Table of volumes per atom for crystals that contain antimony

The table lists volumes per atom for 12 crystals that contain antimony, calculated with MS2 in VASP 6.6.1. The mean atomic mass is not a calculated result but follows from the formula.

\begin{tabular}{lrr}
\hline
crystal & mean atomic mass (u) & volume per atom (Å³) \\
\hline
BiSb (P2/m) & 165.37 & 32.1 \\
AlSbP2 (R3m) & 52.67 & 26.4 \\
AlSb (zinc blende) & 74.37 & 29.4 \\
ScGeSbTe4 (Cccm) & 107.11 & 29.9 \\
SrSb2O6 (P-31m) & 47.46 & 14.6 \\
GaBSbN (Pmn2\_1) & 54.08 & 14.6 \\
Al2GaSb2As (P3m1) & 73.69 & 26.8 \\
Al3GaSb2As2 (Pm) & 68.00 & 25.8 \\
GaAlSb2 (P-4m2) & 85.06 & 28.9 \\
In2SbAs (R3m) & 106.58 & 31.4 \\
Ga3SbAsP (Cm) & 72.80 & 23.5 \\
ScGeSbTe4 (Cmme) & 107.11 & 29.7 \\
\hline
\end{tabular}

In this table, a higher mean atomic mass usually comes with a larger volume per atom. Not every pair fits. Although the mean atomic mass of Ga3SbAsP is higher than that of AlSbP2 (72.80 u, 52.67 u), its volume per atom, 23.5 Å³, is smaller than the 26.4 Å³ of AlSbP2.